Here we look at 6 point defects in crystals that contain copper. For each one, the substitution energy, distance to the site's neighbours and change in volume per atom were computed with r2SCAN+SOC, using the unnamed code, and the results are collected in the table.

| crystal | crystal structure | defect | substitution energy (eV) | mean distance to neighbours (Å) | change in volume (%) |
|---|---|---|---|---|---|
| CuSbS2 | Pnma | C-doped, cell of 32 atoms | 4.242 | 2.026 | −1.780 |
| Cu2S | Cmcm | As-doped, cell of 24 atoms | 1.168 | 2.318 | 0.692 |
| ZnCu2GeSe4 | I-42m | Ga-doped, cell of 32 atoms | 0.729 | 2.445 | 1.066 |
| Cu3Pd | Cu3Au type | Au-doped, cell of 32 atoms | 0.052 | 2.621 | 0.546 |
| CuPd | CsCl type | Pt-doped, cell of 32 atoms | 0.501 | 2.649 | 1.151 |
| KCuH3 | I4/mcm | Rb-doped, cell of 40 atoms | 0.165 | 2.896 | 1.770 |

- In this table, distance to the site's neighbours and change in volume per atom tend to move in the same direction, with a larger distance to the site's neighbours in most cases pairing with a larger change in volume per atom.
- Not every pair follows this rule. Au-doped Cu3Pd has a larger distance to the site's neighbours than As-doped Cu2S (2.621 Å against 2.318 Å), yet its change in volume per atom is smaller: 0.546 % against 0.692 %.
- Scanning the distance to the site's neighbours column, you will find the largest value for Rb-doped KCuH3, at 2.896 Å, and the smallest for C-doped CuSbS2, at 2.026 Å.

Each defect is neutral, and its energy is for atoms exchanged with the pure elements.